### Table of volume per atom, Fermi velocity and density of states near the Fermi level for crystals that contain tungsten

Using GPAW 26.7.0 and PW91, we obtained the volume per atom, Fermi velocity and density of states near the Fermi level of 8 crystals that contain tungsten, listed in the table that follows. The mean atomic mass needs no calculation beyond the formula of each crystal.

| crystal | structure | mean atomic mass (u) | volume per atom (Å³) | mean Fermi velocity (×10⁵ m/s) | DOS within 0.2 eV of the Fermi level (states/eV per atom) |
|---|---|---|---|---|---|
| TaWC2 | P4/mmm | 97 | 10.840 | 8.10 | 0.411 |
| NbWMo | P3m1 | 124 | 16.531 | 7.71 | 0.502 |
| HfWC2 | P4/mmm | 97 | 11.388 | 7.53 | 0.363 |
| WMo | Cmmm | 140 | 15.961 | 7.52 | 0.550 |
| WN | WC type | 99 | 10.324 | 6.97 | 0.518 |
| TaNbW2 | F-43m | 160 | 16.945 | 6.82 | 0.698 |
| AlNi2W | Heusler | 82 | 12.918 | 3.84 | 0.667 |
| Mn2AlW | Heusler | 80 | 12.830 | 2.29 | 0.786 |

- The density of states near the Fermi level ranges from 0.363 states/eV per atom for HfWC2 to 0.786 states/eV per atom for Mn2AlW.
- Crystals with a higher Fermi velocity tend to have a lower density of states near the Fermi level, though not necessarily without exceptions.
- One exception is given by TaWC2 and HfWC2: the Fermi velocity is higher for TaWC2 (8.10 ×10⁵ m/s) than for HfWC2 (7.53 ×10⁵ m/s), while the density of states near the Fermi level is higher for TaWC2 (0.411 states/eV per atom) than for HfWC2 (0.363 states/eV per atom).
- Although their Fermi velocity is nearly identical, 7.53 ×10⁵ m/s for HfWC2 and 7.52 ×10⁵ m/s for WMo, the two differ clearly in density of states near the Fermi level, with 0.363 states/eV per atom and 0.550 states/eV per atom.